Table of substitution energy and change in volume per atom for point defects in crystals that contain sulfur

I calculated the substitution energy and change in volume per atom of 13 point defects in crystals that contain sulfur with SevenNet-l3i5, using SevenNet, and the table lists the results.

| crystal | crystal structure | defect | substitution energy (eV) | change in volume (%) |
|---|---|---|---|---|
| ZnS | zinc blende | Si-doped, cell of 32 atoms | 2.18 | 0.43 |
| ThSiS | I4/mmm | P-doped, cell of 30 atoms | 1.37 | 0.34 |
| LiAlS2 | P3m1 | Pb-doped, cell of 36 atoms | 1.29 | 3.41 |
| CdHg2S3 | P3m1 | Cu-doped, cell of 24 atoms | 1.07 | -2.89 |
| Hg2SeS | P3m1 | Sb-doped, cell of 32 atoms | 0.60 | 1.21 |
| CuAsS | Pnma | Te-doped, cell of 24 atoms | 0.48 | 3.22 |
| Pb4SeS3 | Pmmm | I-doped, cell of 32 atoms | 0.33 | 2.00 |
| KInP2S7 | C2 | Ge-doped, cell of 33 atoms | 0.27 | 2.42 |
| CrCuS2 | R3m | Ni-doped, cell of 28 atoms | 0.19 | -0.81 |
| GaCuS2 | I-42d | Zn-doped, cell of 32 atoms | 0.13 | 0.06 |
| CoCu2SnS4 | I-42m | Fe-doped, cell of 32 atoms | -0.30 | 0.41 |
| LiGaS2 | P-3m1 | Cl-doped, cell of 36 atoms | -0.91 | 1.37 |
| Cd2HgS3 | Imm2 | Al-doped, −0.75% biaxial strain in the (001) plane, cell of 30 atoms | -1.14 | -1.46 |

The highest substitution energy in the table belongs to Si-doped ZnS (2.18 eV), the lowest to Al-doped Cd2HgS3 (-1.14 eV). Between change in volume per atom and substitution energy there is no evident link in these data.

The defect energies are for neutral defects, with atoms exchanged with the pure elements.